Table of computed effective electron masses for crystals of two elements

We compute the effective electron masses of 6 crystals of two elements with LDA (VWN), using FLEUR MaX-R8.1, and collect the results in the table below. We relax all crystal structures with PBEsol before these calculations. Unlike the other columns, the mean atomic mass is not a calculated result. It follows from the formula alone.

```
crystal    structure  mean atomic mass (u)  electron mass (mₑ)
GaP      zinc blende                  50.3               0.304
SnO2          rutile                  50.2               0.175
CdF2        fluorite                  50.1               0.365
TiO2        I4_1/amd                  26.6               0.550
Al2O3           R-3c                  20.4               0.389
BeO         wurtzite                  12.5               0.616
```

A higher mean atomic mass mostly goes with a smaller effective electron mass in this set. GaP and SnO2 illustrate a departure: the mean atomic mass is 50.3 u for GaP and 50.2 u for SnO2, but the effective electron mass of GaP (0.304 mₑ) is larger than that of SnO2 (0.175 mₑ). SnO2 and CdF2 show that a similar mean atomic mass (50.2 u, 50.1 u) does not imply a similar effective electron mass (0.175 mₑ, 0.365 mₑ). BeO has the largest effective electron mass in the table (0.616 mₑ), and SnO2 has the smallest effective electron mass (0.175 mₑ).